**Calculated electron affinity, ionisation energy and band gap of films with (11-20) faces**

Using SIESTA at the PBE+D3(BJ) level, we obtain the electron affinity, ionisation energy and band gap for 10 films with (11-20) faces. The table below summarizes them. The geometries rest on r2SCAN, with which we relax each crystal before the calculations reported here.

| crystal | crystal structure | film | electron affinity (eV) | ionisation energy (eV) | band gap (eV) |
|---|---|---|---|---|---|
| Al2AsP(11-20) | R3m | 7.9 Å | 4.067 | 5.37 | 1.308 |
| InB3Sb2P2(11-20) | R3m | 7.4 Å | 4.254 | 4.88 | 0.627 |
| CaClF(11-20) | P6_3/mmc | 3.9 Å | 2.389 | 7.86 | 5.474 |
| CsCd4P3(11-20) | R-3m | 4.3 Å | 1.664 | 2.97 | 1.302 |
| CaSb2O6(11-20) | P-31m | 8.0 Å | 5.107 | 6.89 | 1.783 |
| GaAlAs2(11-20) | R3m | 10.1 Å | 4.155 | 5.02 | 0.864 |
| In3AsP2(11-20) | P3m1 | 4.3 Å | 3.336 | 5.18 | 1.841 |
| MgZnSe2(11-20) | P3m1 | 8.3 Å | 3.389 | 6.07 | 2.679 |
| CaAgAs(11-20) | P6_3/mmc | 8.8 Å | 3.338 | 3.71 | 0.373 |
| NaBiS2(11-20) | R-3m | 16.3 Å | 3.006 | 4.60 | 1.595 |

A larger band gap tends to go with a higher ionisation energy in this table. One exception concerns CsCd4P3(11-20) and InB3Sb2P2(11-20): CsCd4P3(11-20) has the larger band gap, 1.302 eV compared with 0.627 eV, but its ionisation energy, 2.97 eV, is lower than the 4.88 eV of InB3Sb2P2(11-20). The band gap spans a range from 0.373 eV for CaAgAs(11-20) to 5.474 eV for CaClF(11-20).